Calculated values of the ionisation energy and band gap are presented for 6 films with (101) faces. The calculations were carried out with the unnamed plane-wave code at the HISS level. All structures had been optimised with HSE06 before the present calculations.

| crystal | crystal structure | film | ionisation energy (eV) | band gap (eV) |
|---|---|---|---|---|
| BeO(101) | P4_2/mnm | 4.6 Å | 9.04 | 7.79 |
| CaWO4(101) | I4_1/a | 4.7 Å | 9.01 | 7.41 |
| CaMoO4(101) | I4_1/a | 4.7 Å | 8.97 | 6.85 |
| GeO2(101) | P4_12_12 | 4.1 Å | 10.30 | 6.54 |
| ScVO4(101) | I4_1/a | 4.4 Å | 9.05 | 5.66 |
| SrB2C2(101) | I4/mcm | 8.9 Å | 4.18 | 1.42 |

Values of the band gap range from 1.42 eV for SrB2C2(101) to 7.79 eV for BeO(101). Within this set, the band gap shows no evident dependence on the ionisation energy.